Computed minimum optical phonon frequency, static permittivity and band gap for a set of crystals of space group I-4

For 13 crystals of space group I-4, the minimum optical phonon frequency, static permittivity and band gap given below were obtained from PBEsol calculations performed with VASP.

```
crystal    min. optical phonon at Γ (cm⁻¹)  static relative permittivity  band gap (eV)
InAsS4                                70.0                            10           1.69
GeCS4                                112.3                             9           1.61
BNO4                                 303.4                             6           6.39
ZrTiS4                                73.8                            10           1.51
MgGa2GeN4                            199.8                            10           1.96
LiSnBO4                              191.2                             8           2.79
AlPSe4                                55.2                            10           1.05
CaAl2Se4                              77.3                            11           2.88
LiSiBO4                              259.7                             6           6.46
Si5GeN8                              217.4                            10           3.57
SiGeS4                               102.9                             9           2.28
Mg2SiSnN4                            225.7                             9           2.10
ScAl2GaN4                            226.7                            10           3.05
```

The band gap ranges from 1.05 eV for AlPSe4 to 6.46 eV for LiSiBO4. In general, a larger band gap is accompanied by a higher minimum optical phonon frequency. One departure from the trend involves CaAl2Se4 and MgGa2GeN4: CaAl2Se4 has the larger band gap of the two (2.88 eV versus 1.96 eV) but the lower minimum optical phonon frequency (77.3 cm⁻¹ versus 199.8 cm⁻¹). A further exception is found for LiSnBO4 and Mg2SiSnN4. Although LiSnBO4 has the larger band gap (2.79 eV against 2.10 eV), its minimum optical phonon frequency is lower than that of Mg2SiSnN4 (191.2 cm⁻¹ against 225.7 cm⁻¹). Averaged over the 3 crystals that contain boron, the band gap is 5.21 eV, and over the others 2.17 eV.